## Elastic constant C33 and bulk modulus: calculated values for crystals of three elements

The 11 crystals of three elements in this table are compared by elastic constant C33 and bulk modulus. The calculations used PET-OMat-S+D3(BJ) and were run in UPET. Unlike the calculated properties, the mean atomic mass requires nothing beyond the formula.

```
crystal,structure,C33 (GPa),bulk modulus (GPa),mean atomic mass (u)
Zn6TeS5,P31m,136,69,56.7
ZrSeS,P-3m1,51,39,67.4
Cd2Sb2Te5,P-3m1,52,45,122.9
Ga2InSb3,P3m1,89,46,103.3
Cd2PI,R3m,37,29,95.7
ZrSn3Se8,P-3m1,31,36,89.9
Cd5TeSe4,I-4m2,57,48,100.6
SnPbCl6,R3,17,12,67.3
Zn2PBr,P3m1,40,34,60.4
HfSeS,P-3m1,53,41,96.5
BiSbI6,R3,18,11,136.5
```

With some exceptions, the crystals with higher bulk moduli are also those with higher elastic constants C33. Compare Cd2Sb2Te5 (bulk modulus 45 GPa, elastic constant C33 52 GPa) with HfSeS (bulk modulus 41 GPa, elastic constant C33 53 GPa). The bulk modulus is higher for Cd2Sb2Te5, but the elastic constant C33 is lower, contrary to the tendency. Averaged over the 3 crystals that contain tellurium, the bulk modulus is 54 GPa, compared with 31 GPa for the rest. No crystal in the table exceeds the bulk modulus of Zn6TeS5, which is 69 GPa, and none falls below that of BiSbI6, which is 11 GPa.